**Crystals of two elements: bulk moduli**

This table holds calculated values for 12 crystals of two elements. It gives their bulk moduli. Hartree–Fock in the unnamed code was used. The mean atomic mass comes from the formula, not from the calculations.

```
crystal             bulk modulus (GPa)  mean atomic mass (u)
PtAl2 (fluorite)                   131                 83.01
AuZn (CsCl type)                    81                131.18
NaBr (rock salt)                    18                 51.45
LiI (rock salt)                     16                 66.92
CoSi2 (fluorite)                   190                 38.37
ZnTe (zinc blende)                  44                 96.49
PdIn (CsCl type)                   100                110.62
CuZn (CsCl type)                    53                 64.46
AlSb (zinc blende)                  60                 74.37
InN (zinc blende)                  163                 64.41
FeAl (CsCl type)                    77                 41.41
ZrN (rock salt)                    276                 52.62
```

There is no clear link between the mean atomic mass and the bulk modulus here.